# Maximum shift of a host atom and outward shift of the neighbours calculated for point defects in crystals that contain aluminium

The following table gathers 21 point defects in crystals that contain aluminium. For each of them, the maximum shift of a host atom and outward shift of the neighbours were obtained by calculation with SevenNet-0 in SevenNet 0.13.0.

```
crystal      crystal structure                                                                         defect  max. shift of a host atom (Å)  mean outward shift of neighbours (Å)
AlCo                 CsCl type                                                   Co vacancy, cell of 31 atoms                           0.04                                -0.040
VAl3                    I4/mmm                                             Al-on-V antisite, cell of 36 atoms                           0.05                                 0.032
AlAs               zinc blende                                            As-on-Al antisite, cell of 32 atoms                           0.06                                 0.059
Ti4AlGeC2                P-6m2         Al vacancy, −1.2% biaxial strain in the (0001) plane, cell of 31 atoms                           0.06                                 0.007
Al5Ga2As5P2                R3m                               As-on-P antisite (site 1 of 2), cell of 42 atoms                           0.09                                 0.079
AlInBAs3                  P3m1                                            As-on-In antisite, cell of 24 atoms                           0.10                                -0.072
Al2AsP                     R3m  Al-on-As antisite, +1.2% biaxial strain in the (0001) plane, cell of 28 atoms                           0.12                                 0.097
TiTaAl6                  P-6m2                              Ta-on-Al antisite (site 1 of 2), cell of 24 atoms                           0.13                                 0.004
Al2NiO4                 spinel                                            Ni-on-Al antisite, cell of 28 atoms                           0.14                                 0.109
Al4C3                     R-3m                                     Al vacancy (site 1 of 2), cell of 27 atoms                           0.16                                 0.091
Sc3Al2N5                  C2/m                                                   Al vacancy, cell of 29 atoms                           0.24                                 0.183
AlGaO3                     R32                                      O vacancy (site 2 of 2), cell of 39 atoms                           0.25                                 0.024
ScAl3O6                     Cm                                     O vacancy (next to 3 Al), cell of 29 atoms                           0.26                                -0.128
ScAl2GaO6                   R3                                     Al vacancy (site 2 of 2), cell of 39 atoms                           0.28                                 0.207
Al2O3                     C2/m                                      O vacancy (site 3 of 3), cell of 29 atoms                           0.32                                -0.032
AlInP2                   P-4m2                                             In-on-P antisite, cell of 32 atoms                           0.33                                 0.223
Al5InAs6                    Cm                                     Al vacancy (site 3 of 5), cell of 35 atoms                           0.34                                -0.222
AlGa3O6                     Cm                                      O vacancy (site 4 of 6), cell of 29 atoms                           0.42                                -0.011
AlIn4P5                     Cm                                     In vacancy (site 4 of 4), cell of 29 atoms                           0.43                                -0.372
MnAlO3                     P-1                                                   Al vacancy, cell of 29 atoms                           0.50                                 0.215
AlFeBi2O6                   R3                                     Bi vacancy (site 1 of 2), cell of 29 atoms                           0.59                                 0.148
```

The largest maximum shift of a host atom in the table belongs to the Bi vacancy in AlFeBi2O6 (0.59 Å), the smallest to the Co vacancy in AlCo (0.04 Å). For the crystals at hand, the maximum shift of a host atom does not follow the outward shift of the neighbours in any recognisable way. Among the 8 crystals that contain oxygen, the mean maximum shift of a host atom is 0.34 Å. The remaining crystals have a mean of 0.17 Å.